**Band gap and effective hole mass across crystals that contain molybdenum**

Here are 7 crystals that contain molybdenum with their band gap and effective hole mass. The values come from vdW-DF-cx calculations run in SIESTA. For the geometries, I used structures that had already been relaxed with rev-vdW-DF2, a different method. The mean atomic mass doesn't come out of the calculations at all. It is fixed by the formula.

| crystal | band gap (eV) | hole mass (mₑ) | mean atomic mass (u) |
|---|---|---|---|
| WMo3Te6Se2 (Cm) | 0.7 | 1.764 | 116.27 |
| MoS2 (P6_3/mmc) | 0.9 | 0.765 | 53.36 |
| MoO3 (Pnma) | 1.6 | 1.637 | 35.99 |
| WMoTe4 (Cm) | 0.8 | 1.366 | 131.70 |
| Mo4Te7S (Cm) | 0.5 | 2.759 | 109.09 |
| MoSe2 (P6_3/mmc) | 0.9 | 0.965 | 84.63 |
| W2Mo2Te7Se (P3m1) | 0.5 | 1.297 | 127.65 |

There is a general tendency for the mean atomic mass to be lower where the band gap is larger, with some exceptions. It doesn't hold for WMoTe4 and Mo4Te7S. With 0.8 eV against 0.5 eV, WMoTe4 has the larger band gap of the two, yet its mean atomic mass (131.70 u) is higher than that of Mo4Te7S (109.09 u). Split the table by whether the crystals contain tellurium: the 4 that do average 0.6 eV in band gap, the others 1.1 eV.